# Substitution energy, distance to the site's neighbours and change in volume per atom in bismuth-doped crystals

For 9 bismuth-doped crystals, the substitution energy, distance to the site's neighbours and change in volume per atom given below were calculated with PET-MAD-S 1.6, using UPET.

```
crystal,crystal structure,defect,substitution energy (eV),mean distance to neighbours (Å),change in volume (%)
Al,fcc,"Bi-doped, cell of 36 atoms",1.648,2.9965,3.5
CaPbS2,R-3m,"Bi-doped, cell of 28 atoms",3.424,3.0607,2.8
HfSiC2,Cmc2_1,"Bi-doped, +1.5% biaxial strain in the (10-10) plane, cell of 32 atoms",3.081,2.2565,2.1
ZnCd2HgTe4,I-4,"Bi-doped, cell of 32 atoms",0.874,3.0389,1.9
Si5Ge,C2/m,"Bi-doped, cell of 36 atoms",1.360,2.6409,1.8
In3Au2Sn,R3m,"Bi-doped, cell of 24 atoms",0.304,2.9584,1.4
Ag2HgSnTe2Se2,Fmm2,"Bi-doped, cell of 32 atoms",0.303,2.9527,1.2
Cs2SnI6,Fm-3m,"Bi-doped, cell of 36 atoms",0.299,3.0852,1.2
SiGe2Sn,P3m1,"Bi-doped, cell of 36 atoms",0.832,2.7162,1.0
```

Bi-doped CaPbS2 has the highest substitution energy in the table, 3.424 eV. The lowest value, 0.299 eV, belongs to Bi-doped Cs2SnI6. The substitution energy and the change in volume per atom tend to increase together across the table. Although Bi-doped SiGe2Sn has a higher substitution energy than Bi-doped Ag2HgSnTe2Se2 (0.832 eV and 0.303 eV), its change in volume per atom of 1.0 % is smaller than the 1.2 % of Bi-doped Ag2HgSnTe2Se2. The mean substitution energy is 0.434 eV for the 4 crystals that contain tin and 2.077 eV for the rest. The pure elements serve as the reference for exchanged atoms in the defect energies, all defects being neutral.